**Calculated values of mean nearest-neighbour distance and minimum direct gap for sheets that contain platinum**

For 18 sheets that contain platinum, we calculated the mean nearest-neighbour distance and minimum direct gap with PBE+D3(BJ), using VASP. The results are given below.

```
crystal	form	mean nearest-neighbour distance (Å)	minimum direct gap (eV)
PtAsBr	single layer	2.55	2.099
PtO2	2 layers	2.05	2.030
PtPBr	3 layers	2.48	1.440
Pt2SnSe6	single layer	2.54	1.312
PtTeS	single layer	2.53	1.294
Pt2SnSe5S	single layer	2.50	1.287
PtSnSeS3	2 layers	2.45	1.132
Pt2SnSe3S3	2 layers	2.45	1.102
Pt4SnSe10	single layer	2.53	1.089
PtSiTeSe2S	2 layers	2.43	0.838
HfPt3Se8	single layer	2.54	0.810
Pt4TeSe4S3	single layer	2.46	0.753
HfPt3Se5S3	2 layers	2.47	0.682
HfPtSe4	2 layers	2.57	0.647
PtTeSe	turned 180°, Te over Se	2.60	0.646
Pt4Te2Se3S3	single layer	2.49	0.611
HfPtSe2S2	2 layers	2.48	0.551
Pt3Se5S	2 layers	2.48	0.390
```

The minimum direct gap spans from 0.390 eV for Pt3Se5S to 2.099 eV for PtAsBr. The minimum direct gap and the mean nearest-neighbour distance show no clear relation in this set. The mean minimum direct gap is 0.846 eV among the 14 crystals that contain selenium and 1.716 eV among the rest.